## Computed minimum direct gap, effective hole mass, volume per atom and density of selected crystals that contain niobium

The minimum direct gap, effective hole mass, volume per atom and density in this table were calculated for 10 crystals that contain niobium with r2SCAN. The calculations were run in VASP.

\begin{tabular}{lrrrr}
\hline
crystal & minimum direct gap (eV) & hole mass (mₑ) & volume per atom (Å³) & density (g/cm³) \\
\hline
ScNbSi2O8 (I-4m2) & 3.5 & 2.442 & 10.41 & 4.28 \\
Nb2O5 (Cm) & 3.1 & 1.996 & 12.83 & 4.92 \\
YTaNbAlO8 (P2) & 4.0 & 1.922 & 11.48 & 6.24 \\
YNbO4 (P2/c) & 4.2 & 1.777 & 12.22 & 5.57 \\
YNbO4 (P2\_1) & 3.4 & 1.774 & 11.98 & 5.68 \\
Nb2SnO6 (P-3m1) & 1.5 & 1.608 & 11.44 & 6.46 \\
K2NbAgS4 (Fddd) & 2.4 & 1.447 & 27.92 & 3.03 \\
K6NbVSe8 (R3) & 1.6 & 1.199 & 31.99 & 3.28 \\
TiNbSbO6 (P-1) & 2.6 & 1.089 & 12.30 & 5.38 \\
LiNbO2 (P6\_3/mmc) & 1.8 & 0.660 & 9.50 & 5.76 \\
\hline
\end{tabular}

In general, the minimum direct gap tends to be larger where the effective hole mass is larger, though not in every case. Nb2SnO6 goes against this trend. Its effective hole mass is larger than that of TiNbSbO6, 1.608 mₑ against 1.089 mₑ. Yet its minimum direct gap is smaller, 1.5 eV against 2.6 eV. Among the 3 crystals that contain yttrium, the minimum direct gap averages 3.9 eV, while the others average 2.4 eV.